## Crystals of three elements and their band gaps

Below you'll find the band gaps of 9 crystals of three elements. Everything was calculated in GPAW at the PBE+SOC level. The geometries come from an earlier relaxation with PBE. The mean atomic mass is fixed by the formula alone and isn't an output of the calculations.

| crystal | structure | band gap (eV) | mean atomic mass (u) |
|---|---|---|---|
| InAgSn | P3m1 | 0.0 | 113.80 |
| HfTeS | F-43m | 0.0 | 112.72 |
| ZrSnSe4 | P-4m2 | 0.0 | 87.64 |
| Ga3As2P | P3m1 | 0.4 | 65.00 |
| Nb2SiC | P4/mmm | 0.0 | 56.48 |
| MgCdS2 | R-3m | 1.4 | 50.21 |
| BaCaF4 | P4/mmm | 6.2 | 42.23 |
| Na2BrCl | R-3m | 4.0 | 40.33 |
| NaSbO3 | R-3 | 2.7 | 38.55 |

Band gap and mean atomic mass mostly pull in opposite directions in this table. It doesn't hold for BaCaF4 compared with NaSbO3. Its band gap is larger (6.2 eV against 2.7 eV), yet its mean atomic mass, at 42.23 u, is higher than that of NaSbO3, at 38.55 u.